The rows hold 14 crystals that contain tantalum. Their formation energies are calculated values, obtained with PBEsol in VASP. The mean atomic masses need no calculation. The formulas fix them.

```
crystal               formation energy (eV/atom)  mean atomic mass (u)
TaBC2 (P6_3mc)                            0.5379                    54
TaHg2 (Cmmm)                              0.2574                   194
TaRu2 (cubic Laves)                      -0.0382                   128
TaWSi3Ge (P4mm)                          -0.3792                    87
Ta3WSi2 (Fmm2)                           -0.4859                   130
ZrTa5Si3C3 (Cm)                          -0.4875                    93
ZrTa2NiSi4 (Pm)                          -0.5040                    78
SrLi2Ta2Se7 (I4/mmm)                     -0.8836                    85
HfTiTaNbB8 (Pmmm)                        -0.9348                    49
Ta5Mo3N8 (Amm2)                          -0.9495                    82
Rb3TaO8 (I-42m)                          -1.5153                    47
ZrTaN2 (C2/m)                            -1.5905                    75
TaVO5 (P2/m)                             -2.5266                    45
TaVO5 (Pmc2_1)                           -2.5455                    45
```

Where the formation energy is higher, the mean atomic mass is mostly higher too. TaBC2 breaks the tendency. With 0.5379 eV/atom, its formation energy is higher than the -0.4875 eV/atom of ZrTa5Si3C3. Its mean atomic mass of 54 u is lower than the 93 u of ZrTa5Si3C3.